### Calculated minimum direct gaps of crystals of space group P6_3/mmc

The table lists the minimum direct gaps of 10 crystals of space group P6_3/mmc, calculated with LAK in VASP. Structural relaxation was done separately, with r2SCAN, before these calculations. The mean atomic mass is not a calculated result but follows directly from the formula.

```
crystal    minimum direct gap (eV)  mean atomic mass (u)
SrAgAs                         0.4                    90
LaN                            0.8                    76
Zn4AlInO7                      2.0                    40
BaAgAs                         0.7                   107
Li2S                           4.7                    15
ScGaO3                         4.0                    33
CaAgAs                         0.3                    74
GaCuS2                         1.2                    49
YN                             1.6                    51
GaInO3                         2.7                    47
```

Among these crystals, the minimum direct gap is largest for Li2S, at 4.7 eV, and smallest for CaAgAs, at 0.3 eV. The minimum direct gap and the mean atomic mass tend to run in opposite directions: a larger minimum direct gap usually comes with a lower mean atomic mass. BaAgAs and CaAgAs run against this tendency. The minimum direct gap is 0.7 eV for BaAgAs and 0.3 eV for CaAgAs, but the mean atomic mass of BaAgAs, 107 u, is higher than that of CaAgAs, 74 u.